Maximum atomic spin moment and formation energy across crystals that contain cobalt

In this section we look at 9 crystals that contain cobalt, whose maximum atomic spin moment and formation energy were calculated with PBEsol in Quantum ESPRESSO and are given in the table below. The mean atomic mass in the table is not a result of the calculations but follows directly from the formula.

```
crystal	structure	mean atomic mass (u)	max. spin moment of an atom (μB)	formation energy (eV/atom)
Co3Cu3Sn2	Amm2	76	1.093	0.07
Co6NiRu	Pm	64	1.774	0.09
CoCu	Amm2	61	1.704	0.12
Fe3Co5	Amm2	58	2.509	0.07
Fe3CoNi	Fmm2	57	2.610	0.01
Mn15Co	Pm-3m	55	1.866	0.10
Mn2FeCo3P3	Amm2	48	2.573	-0.66
CdCo4O5	Cm	43	2.245	-0.70
CoNiB	Ima2	43	0.428	-0.28
```

In the table, CoCu has the highest formation energy and CdCo4O5 the lowest, with values of 0.12 eV/atom and -0.70 eV/atom respectively. The table suggests that the formation energy generally follows the mean atomic mass: crystals whose mean atomic mass is higher mostly have a formation energy that is higher too. Looking closely, Co3Cu3Sn2 and Mn15Co do not fit the pattern. The mean atomic mass is 76 u for Co3Cu3Sn2 and 55 u for Mn15Co, while the formation energy is 0.07 eV/atom for Co3Cu3Sn2 and 0.10 eV/atom for Mn15Co, so the formation energy of Co3Cu3Sn2 is lower.